**Mean nearest-neighbour distance, formation energy and density in crystals of space group Pmn2_1**

For 8 crystals of space group Pmn2_1, mean nearest-neighbour distance, formation energy and density were calculated with PBE, using VASP. The table gives the results. The mean atomic mass is not a calculated result. It follows from the formula.

```
crystal     mean nearest-neighbour distance (Å)  formation energy (eV/atom)  density (g/cm³)  mean atomic mass (u)
CdBi2O6                                   2.151                     -0.7813              7.7                  69.6
NiIrGe2                                   2.430                     -0.3397             10.9                  99.0
NbWO4                                     2.000                     -2.1862              8.1                  56.8
Ti2CoNiSi2                                2.391                     -0.8244              5.7                  44.9
Nb2VN3                                    2.155                     -1.1366              7.5                  46.5
Sc2TiPbO6                                 2.050                     -2.8183              5.9                  44.1
Ti2CoNiGe2                                2.449                     -0.6357              7.1                  59.8
CoCuSn2                                   2.615                      0.0345              8.7                  90.0
```

- The density ranges from 5.7 g/cm³ for Ti2CoNiSi2 to 10.9 g/cm³ for NiIrGe2.
- The table shows a tendency: a higher mean atomic mass goes mostly with a higher density.
- The tendency does not always hold. For CdBi2O6, the mean atomic mass is higher than for NbWO4 (69.6 u against 56.8 u), and still its density is lower (7.7 g/cm³ against 8.1 g/cm³).
- More room per atom explains why CdBi2O6 falls below NbWO4 in density. The volume per atom is 14.9 Å³ for CdBi2O6 and 11.6 Å³ for NbWO4. With density equal to mean atomic mass over volume per atom, this outweighs the heavier atoms of CdBi2O6.
- Of the crystals listed, 3 contain titanium. For them the density averages 6.2 g/cm³. The remaining crystals average 8.6 g/cm³.